## Crystals that contain phosphorus and their mean nearest-neighbour distance, elastic constant C33, elastic constant C13 and estimated Vickers hardness

For 9 crystals that contain phosphorus, the table gives mean nearest-neighbour distance, elastic constant C33, elastic constant C13 and estimated Vickers hardness. The values come from PBEsol calculations run in the unnamed code.

| crystal | structure | mean nearest-neighbour distance (Å) | C33 (GPa) | C13 (GPa) | estimated Vickers hardness (GPa) |
|---|---|---|---|---|---|
| In5Sb3P2 | R3m | 2.6562 | 94.0 | 28.7 | 3.39 |
| In6SbAs4P | P3m1 | 2.6322 | 106.7 | 30.3 | 3.71 |
| Ga3As2P | P3m1 | 2.4003 | 153.2 | 34.9 | 7.02 |
| Al5As2P3 | I-4m2 | 2.3981 | 118.6 | 61.4 | 6.51 |
| Al2In4Sb5P | P3m1 | 2.6684 | 99.0 | 25.9 | 3.46 |
| Al2InSbP2 | P3m1 | 2.4301 | 129.3 | 36.5 | 5.09 |
| B3AsPN | P3m1 | 1.7990 | 493.7 | 63.9 | 16.39 |
| AlGa2In2P5 | I-4m2 | 2.4051 | 115.1 | 58.6 | 6.24 |
| GaB2P3 | P3m1 | 2.0176 | 315.3 | 60.2 | 13.28 |

- On the whole, mean nearest-neighbour distance runs against estimated Vickers hardness: where the estimated Vickers hardness is higher, the mean nearest-neighbour distance tends to be smaller.
- Compare Ga3As2P with Al5As2P3. Ga3As2P has the higher estimated Vickers hardness, 7.02 GPa against 6.51 GPa, and still its mean nearest-neighbour distance of 2.4003 Å is larger than the 2.3981 Å of Al5As2P3.
- The largest mean nearest-neighbour distance in the table belongs to Al2In4Sb5P, at 2.6684 Å, and the smallest to B3AsPN, at 1.7990 Å.